**Computed values for crystals of space group C2/m that contain oxygen: effective electron mass and minimum direct gap**

The following table gives calculated values for 6 crystals of space group C2/m that contain oxygen: the effective electron mass and minimum direct gap, obtained with PBEsol in CP2K. These calculations use structures that had already been relaxed with r2SCAN. The mean atomic mass is not a result of the calculations. It follows directly from the chemical formula.

```
crystal    electron mass (mₑ)  mean atomic mass (u)  minimum direct gap (eV)
ZrHf2GeO8               0.618                 54.07                    2.276
TaAlO4                  1.171                 45.32                    4.456
CdSnO3                  0.180                 55.82                    0.677
HfCdO3                  0.397                 67.78                    2.835
Lu2ScAlO6               0.543                 51.79                    3.793
CdSiO3                  0.277                 37.70                    1.676
```

With 4.456 eV, the minimum direct gap of TaAlO4 is the largest in the table. The minimum direct gap of CdSnO3, 0.677 eV, is the smallest. The minimum direct gap mostly follows the effective electron mass: crystals with a larger effective electron mass generally show a larger minimum direct gap. An exception can be seen in ZrHf2GeO8 and HfCdO3. With an effective electron mass of 0.618 mₑ against 0.397 mₑ, ZrHf2GeO8 has the larger effective electron mass, and still its minimum direct gap is smaller: 2.276 eV against 2.835 eV for HfCdO3. Averaged over the 3 crystals that contain cadmium, the minimum direct gap comes to 1.729 eV, compared with 3.508 eV for the rest.